Computed density, formation energy and volume per atom for crystals of space group R3m

Here we report calculated density, formation energy and volume per atom for 9 crystals of space group R3m. All values come from PET-OMat-S calculations run in UPET.

| crystal | density (g/cm³) | formation energy (eV/atom) | volume per atom (Å³) |
|---|---|---|---|
| Zr2W2C3 | 10.83 | -0.489 | 12.836 |
| Mn2Pt2SnSb | 10.26 | -0.377 | 19.983 |
| BiTe3 | 7.41 | 0.055 | 33.172 |
| HfTi3C3N | 7.25 | -1.136 | 10.661 |
| In2SbN | 6.15 | 0.279 | 24.653 |
| CdSnSbP | 5.09 | -0.043 | 31.280 |
| Ti2Al2Cu | 4.45 | -0.072 | 15.915 |
| Si3Ge5 | 4.15 | 0.021 | 22.388 |
| NbSi4C5 | 3.91 | -0.085 | 11.264 |

- The volume per atom is largest for BiTe3 (33.172 Å³) and smallest for HfTi3C3N (10.661 Å³).
- As a rule, though not a strict one, the volume per atom increases along with the formation energy.
- Compare In2SbN and BiTe3. In2SbN has the higher formation energy, 0.279 eV/atom against 0.055 eV/atom, yet the volume per atom of In2SbN, at 24.653 Å³, is smaller than the 33.172 Å³ of BiTe3.